Results for crystals of space group P6_3/mmc: maximum zone-centre phonon frequency without LO shift, refractive index, density and lattice parameter a

The following values of maximum zone-centre phonon frequency without LO shift, refractive index, density and lattice parameter a were obtained from r2SCAN+D3(BJ) calculations in the unnamed code for 7 crystals of space group P6_3/mmc.

| crystal | max. phonon at Γ, no LO shift (cm⁻¹) | long-wavelength refractive index | density (g/cm³) | a (Å) |
|---|---|---|---|---|
| SrO | 325.5 | 1.78 | 4.28 | 4.2536 |
| WSe2 | 311.2 | 3.44 | 9.22 | 3.2971 |
| MoS2 | 476.2 | 3.44 | 4.95 | 3.1690 |
| GaCuO2 | 776.9 | 2.34 | 6.37 | 2.9525 |
| NaTaO2 | 683.6 | 2.64 | 9.17 | 2.9316 |
| LiTaO2 | 704.6 | 2.72 | 9.77 | 2.8808 |
| AlAgO2 | 816.5 | 2.31 | 6.37 | 2.8670 |

- As a general tendency, the lattice parameter a is smaller where the maximum zone-centre phonon frequency without LO shift is higher.
- The tendency does not hold for every pair. For SrO, the maximum zone-centre phonon frequency without LO shift is higher than for WSe2 (325.5 cm⁻¹ and 311.2 cm⁻¹), but the lattice parameter a is larger (4.2536 Å and 3.2971 Å).
- The maximum zone-centre phonon frequency without LO shift is highest for AlAgO2, at 816.5 cm⁻¹, and lowest for WSe2, at 311.2 cm⁻¹.